# Point defects in crystals that contain aluminium: maximum gap near the Fermi level and defect formation energy

We calculated the maximum gap near the Fermi level and defect formation energy of 9 point defects in crystals that contain aluminium with r2SCAN, using GPAW 26.7.0, and collected the results in the table below.

| crystal | crystal structure | defect | max. gap near the Fermi level (eV) | defect formation energy (eV) |
|---|---|---|---|---|
| AlAs | wurtzite | Al interstitial, cell of 49 atoms | 1.131 | 5.003 |
| AlIn3N4 | Pm | In-on-Al antisite, cell of 32 atoms | 0.644 | 2.612 |
| Al3As2P | I-4m2 | Al-on-As antisite, cell of 30 atoms | 0.479 | 4.287 |
| InAlN2 | P3m1 | N interstitial, cell of 37 atoms | 0.385 | 3.018 |
| Al4AsP3 | Cm | As interstitial, cell of 49 atoms | 1.024 | 4.000 |
| AlIn2N3 | P3m1 | In vacancy (site 2 of 4), cell of 35 atoms | 0.211 | 6.394 |
| AlGaAg2Se4 | I-4 | Ag-on-Al antisite, cell of 32 atoms | 1.117 | 3.515 |
| Al3Sb2As | Imm2 | As-on-Sb antisite, cell of 30 atoms | 1.425 | -0.577 |
| AlInS3 | P6_3/mmc | In vacancy, cell of 29 atoms | 1.593 | 5.527 |

The maximum gap near the Fermi level and the defect formation energy show no clear relation in this table. The range of maximum gap near the Fermi level runs from 0.211 eV for the In vacancy in AlIn2N3 up to 1.593 eV for the In vacancy in AlInS3. Crystals that contain nitrogen (3 of them) average 0.413 eV in maximum gap near the Fermi level, against 1.128 eV for the remainder.

The defects are neutral. Their energies are for atoms exchanged with the pure elements.